### Calculated density and volume per atom of crystals of two elements

For 9 crystals of two elements, the density and volume per atom come from calculations with PBE in VASP. The table collects them. The formula alone gives the mean atomic mass. No calculation was needed for it.

```
crystal   structure  mean atomic mass (u)  density (g/cm³)  volume per atom (Å³)
RbSr         P6/mmm                  86.5              2.0                 71.05
ZrCl5         P-43m                  44.7              1.5                 49.00
ZrS2       P4_2/mnm                  51.8              3.7                 23.45
Si4P          P-6m2                  28.7              2.0                 23.30
NbTe        WC type                 110.3              8.4                 21.79
GdB       CsCl type                  84.0              8.2                 17.08
EuRu3    Cu3Au type                 113.8             11.1                 17.03
Si2N           Pnma                  23.4              2.8                 13.96
Ta2H3          R-3c                  73.0             13.9                  8.74
```

As a tendency, the volume per atom is smaller in crystals whose density is higher. Compare NbTe with Si2N. The density is 8.4 g/cm³ for NbTe and 2.8 g/cm³ for Si2N. The volume per atom is 21.79 Å³ for NbTe and 13.96 Å³ for Si2N, so it is larger for the crystal with the higher density. The mean atomic mass of NbTe is 110.3 u. For Si2N it is 23.4 u. This higher mass makes NbTe the denser crystal, despite its larger volume per atom. Of all crystals in the table, RbSr has the largest volume per atom and Ta2H3 the smallest.